This entry collects the outward shift of the neighbours and maximum shift of a host atom of 12 sulfur vacancies in crystals that contain sulfur. The values are results of PET-OMat-S calculations performed with UPET 0.3.1.

```
crystal,crystal structure,defect,mean outward shift of neighbours (Å),max. shift of a host atom (Å)
Zr2HfGeS8,P-42m,"S vacancy (4-fold site), cell of 23 atoms",-0.50,0.499
GeS2,I-42d,"S vacancy, cell of 23 atoms",-0.36,0.486
Mn2AsPS6,–,"S vacancy (next to 1 P), sheet, cell of 29 atoms",-0.36,0.372
CdHgSeS,R3m,"S vacancy, −3% biaxial strain in the (0001) plane, cell of 27 atoms",-0.26,0.842
Na6S2ClO8F,Fm-3m,"S vacancy, cell of 35 atoms",-0.19,0.190
MgS,rock salt,"S vacancy, cell of 53 atoms",-0.05,0.049
Co3Sn2S2,R-3m,"S vacancy, cell of 27 atoms",0.01,0.198
W2MoS6,–,"S vacancy (next to 2 Mo and 1 W), sheet, cell of 26 atoms",0.01,0.063
Zr5S8,R-3m,"S vacancy (3-fold site), cell of 25 atoms",0.07,0.069
Mg2Pb2Se3S,Cm,"S vacancy (next to 3 Mg and 3 Pb), cell of 31 atoms",0.12,0.665
ZnCu2GeS4,I-42m,"S vacancy, cell of 31 atoms",0.29,0.665
Cu2SeS,P3m1,"S vacancy (site 1 of 3), cell of 35 atoms",0.37,0.650
```

Within this set of crystals, the maximum shift of a host atom shows no evident dependence on the outward shift of the neighbours. A mean maximum shift of a host atom of 0.719 Å is found for the 3 crystals that contain selenium, and one of 0.288 Å for all other crystals in the table.